With PBE+U in VASP 6.6.1, we calculate the formation energy, volume per atom and net spin moment per atom of 16 crystals of space group Immm and list them below.

| crystal | formation energy (eV/atom) | volume per atom (Å³) | net moment per atom (μB) |
|---|---|---|---|
| Sr3CoSb2O9 | -2.443 | 13.30 | 0.0 |
| Mg2CoO3 | -2.456 | 9.63 | 0.0 |
| LaCr4Cu3O12 | -2.036 | 10.32 | 0.0 |
| Sr3Co2O5 | -2.325 | 14.63 | 0.0 |
| Eu2CoMoO6 | -2.480 | 12.69 | 0.0 |
| SrMn3Fe4O12 | -1.940 | 10.74 | 0.2 |
| Na2La2Cr3O10 | -2.584 | 12.08 | 0.4 |
| GdFe6Os4Mo2 | 0.048 | 14.90 | 0.5 |
| Ca3Mn2O5 | -2.604 | 13.22 | 0.8 |
| LaEuCo2Ge4 | -0.489 | 19.08 | 0.8 |
| Eu2LuRh3Si8 | -0.522 | 17.00 | 1.0 |
| Gd3Co6Sn5 | -0.323 | 18.74 | 1.2 |
| CaEu2Zn8 | -0.250 | 22.16 | 1.3 |
| Gd3Ga8IrRu2 | -0.554 | 18.68 | 1.5 |
| Gd3Ga8Au2Hg | -0.489 | 20.09 | 1.6 |
| Eu3RhB4 | -0.066 | 19.34 | 2.7 |

Of all entries, GdFe6Os4Mo2 shows the highest formation energy (0.048 eV/atom), while Ca3Mn2O5 shows the lowest formation energy (-2.604 eV/atom). Where the formation energy is higher, the volume per atom tends to be larger too.

The tendency fails for GdFe6Os4Mo2 against Gd3Ga8Au2Hg: the formation energy of GdFe6Os4Mo2 is higher (0.048 eV/atom versus -0.489 eV/atom), and still its volume per atom is smaller (14.90 Å³ versus 20.09 Å³). The 8 crystals that contain oxygen have a mean formation energy of -2.359 eV/atom, while the others average -0.331 eV/atom.